Formation energy, mean nearest-neighbour distance, band gap and density of crystals of space group C2

For 6 crystals of space group C2, the formation energy, mean nearest-neighbour distance, band gap and density were calculated with PBE using VASP. The results are collected in the following table.

```
crystal	formation energy (eV/atom)	mean nearest-neighbour distance (Å)	band gap (eV)	density (g/cm³)
Mg10InTl	-0.03	3.153	0.000	3.4
TaNb5Al4Mo6	-0.23	2.605	0.000	8.4
Al5Sb2As3	-0.34	2.530	1.312	3.8
Al8Cu3Rh	-0.30	2.516	0.000	4.7
Al6SbAs2P3	-0.47	2.438	1.008	3.2
Sc4SeS2O3	-2.44	2.260	1.083	3.7
```

The formation energy and the mean nearest-neighbour distance show a broad tendency to go together. Crystals with a higher formation energy mostly also have a larger mean nearest-neighbour distance. The trend does not hold for all pairs. The formation energy of Al8Cu3Rh is higher than that of Al5Sb2As3 (-0.30 eV/atom against -0.34 eV/atom), but its mean nearest-neighbour distance is smaller (2.516 Å against 2.530 Å). Among the entries, Mg10InTl has the highest formation energy, at -0.03 eV/atom, and Sc4SeS2O3 has the lowest formation energy, at -2.44 eV/atom. Band gaps calculated with PBE are usually smaller than measured ones. As is usual for PBE, the volumes are expected to be slightly larger than measured ones and the densities slightly smaller.